Crystals of two elements: calculated shear modulus and mean nearest-neighbour distance

The table below lists the shear modulus and mean nearest-neighbour distance of 21 crystals of two elements, all calculated with PBEsol in VASP 6.6.1.

| crystal | structure | shear modulus (GPa) | mean nearest-neighbour distance (Å) |
|---|---|---|---|
| Sc2O3 | C2/m | 58 | 2.0278 |
| SnO2 | Pbca | 72 | 2.0543 |
| Si5Ge3 | P-43m | 58 | 2.3748 |
| ReSi | P2_13 | 105 | 2.3981 |
| AlRu | P2_13 | 84 | 2.4474 |
| CoNi3 | Cu3Au type | 110 | 2.4491 |
| Al3Pt | Pm-3n | 49 | 2.5423 |
| VSi2 | I4/mmm | 136 | 2.5435 |
| PtW3 | Pm-3n | 112 | 2.5684 |
| FeW3 | Fm-3m | 118 | 2.6675 |
| OsRe | Pmma | 253 | 2.6864 |
| NbAg | Cmmm | 46 | 2.7014 |
| ZnAg | WC type | 36 | 2.7292 |
| Nb2Ru | I4/mmm | 61 | 2.7398 |
| TaNb | P2_1/m | 55 | 2.8170 |
| MgSb2 | P2_1/m | 17 | 2.9285 |
| SnTe | R3m | 31 | 3.1346 |
| NaCd3 | Cu3Au type | 14 | 3.1465 |
| CsCl | rock salt | 7 | 3.4502 |
| Sr3Li | Cu3Au type | 5 | 3.9971 |
| SrCa | P4/mmm | 7 | 4.0055 |

The shear modulus ranges from 5 GPa for Sr3Li up to 253 GPa for OsRe. The shear modulus and the mean nearest-neighbour distance tend to move in opposite directions: where the shear modulus is higher, the mean nearest-neighbour distance is usually smaller. One exception is OsRe compared with Sc2O3. Its shear modulus of 253 GPa exceeds the 58 GPa of Sc2O3, while its mean nearest-neighbour distance of 2.6864 Å is larger than the 2.0278 Å of Sc2O3. A second exception appears when FeW3 is compared with Si5Ge3. FeW3 has the higher shear modulus (118 GPa against 58 GPa), yet its mean nearest-neighbour distance of 2.6675 Å is larger than the 2.3748 Å found for Si5Ge3.